**Computed shear modulus, mean nearest-neighbour distance and Debye temperature for crystals that contain niobium**

Using UPET at the PET-MAD-S 1.6 level, I obtained the shear modulus, mean nearest-neighbour distance and Debye temperature of 15 crystals that contain niobium, as listed below.

| crystal | structure | shear modulus (GPa) | mean nearest-neighbour distance (Å) | elastic Debye temperature (K) |
|---|---|---|---|---|
| HfNb2MoN4 | Cm | 170.8 | 2.184 | 616.39 |
| Ta3NbC4 | Pm-3m | 138.1 | 2.233 | 485.65 |
| Ta6NbC7 | R-3m | 137.4 | 2.229 | 474.01 |
| Ti2Ta2NbVSi12 | C2 | 135.6 | 2.531 | 634.84 |
| HfNb2N3 | C2/m | 117.6 | 2.212 | 507.38 |
| TaNbMoP3 | Amm2 | 113.5 | 2.495 | 489.66 |
| NbVP2 | Imm2 | 112.8 | 2.441 | 592.18 |
| Ta4NbP5 | P-6m2 | 111.5 | 2.530 | 433.89 |
| NbWO4 | Cmmm | 107.0 | 1.987 | 532.03 |
| NbInSi2O8 | I-4m2 | 97.4 | 1.704 | 661.81 |
| TaNb3As3P | P1 | 91.2 | 2.578 | 416.34 |
| TaNbRe2 | P2/m | 79.2 | 2.741 | 287.65 |
| Ta2Nb3P5 | R-3m | 56.4 | 2.488 | 347.96 |
| NbPb2 | P6_222 | 47.8 | 3.021 | 231.02 |
| NbRu2 | I4/mmm | 47.4 | 2.656 | 285.54 |

Crystals with a higher Debye temperature mostly have a higher shear modulus as well. The tendency does not hold for NbInSi2O8 and Ta3NbC4: although the Debye temperature of NbInSi2O8 (661.81 K) is higher than that of Ta3NbC4 (485.65 K), the shear modulus of NbInSi2O8 (97.4 GPa) is lower than that of Ta3NbC4 (138.1 GPa).